# Table of work function, density of states near the Fermi level and surface energy for films that contain titanium

This report covers 13 films that contain titanium. Their work function, density of states near the Fermi level and surface energy were obtained from PBE calculations carried out with CP2K.

```
crystal,crystal structure,film,work function (eV),DOS within 0.2 eV of the Fermi level (states/eV per atom),surface energy (J/m²)
TiB(001),Pnma,9.1 Å,3.53,0.7,3.1
Ti2N(100),rutile,9.9 Å,3.10,1.1,2.8
TiNbC(11-20),P3m1,4.6 Å,3.37,0.7,2.6
ZrTi2N3(10-10),P-3m1,5.4 Å,4.04,0.5,2.6
TiMo(100),Cmmm,6.3 Å,3.59,1.5,2.5
TiV2W(110),Heusler,6.5 Å,4.65,1.7,2.4
TiTaGe2(010),Amm2,4.5 Å,3.44,1.0,1.6
TiNb2C3(010),Immm,6.7 Å,3.69,0.3,1.4
TiIrSi2(100),Pmn2_1,5.9 Å,4.71,0.6,1.4
TiH2(101),I4/mmm,7.6 Å,4.24,0.5,1.3
TiPdSi2(010),Pmc2_1,9.6 Å,4.64,0.6,1.3
TiAl4Cu(100),P4/nmm,4.0 Å,3.90,0.7,1.0
TiIrO4(010),Cmmm,6.5 Å,6.06,0.6,0.8
```

Sorted from the highest surface energy to the lowest surface energy, the list starts with TiB(001) at 3.1 J/m² and ends with TiIrO4(010) at 0.8 J/m². The work function and the surface energy broadly run against each other here. Where the work function is larger, the surface energy is mostly lower. The tendency does not hold for TiV2W(110) and TiAl4Cu(100). The work function of TiV2W(110) is larger, 4.65 eV compared with 3.90 eV, but its surface energy, 2.4 J/m², is higher than that of TiAl4Cu(100), 1.0 J/m². ZrTi2N3(10-10) and TiTaGe2(010) do not follow the tendency either. With 4.04 eV for ZrTi2N3(10-10) and 3.44 eV for TiTaGe2(010), the work function is larger for ZrTi2N3(10-10), while the surface energy is higher for ZrTi2N3(10-10), at 2.6 J/m² against 1.6 J/m². For TiV2W(110) the work function is 4.65 eV, for TiIrSi2(100) it is 4.71 eV, almost the same. Their surface energy, on the other hand, is 2.4 J/m² and 1.4 J/m².